# Net spin moments per atom of crystals of space group I-4m2

Calculations with LDA in CP2K 2026.2 give the net spin moments per atom of the 6 crystals of space group I-4m2 listed here. Before these calculations, the structures were relaxed with a different method, PBE. The column for mean atomic mass is derived from the formula rather than from the calculations.

| crystal | mean atomic mass (u) | net moment per atom (μB) |
|---|---|---|
| MnCuSb | 80 | 0.0 |
| LaMnCrGe2 | 78 | 0.6 |
| MnFeNi2 | 57 | 1.9 |
| LaMnCuGe2 | 81 | 0.7 |
| TiVO4 | 27 | 0.2 |
| Mn3SeS2 | 51 | 2.5 |

The largest net spin moment per atom in the table belongs to Mn3SeS2 (2.5 μB), the smallest to MnCuSb (0.0 μB). In this table, the net spin moment per atom and the mean atomic mass show no clear relation to each other.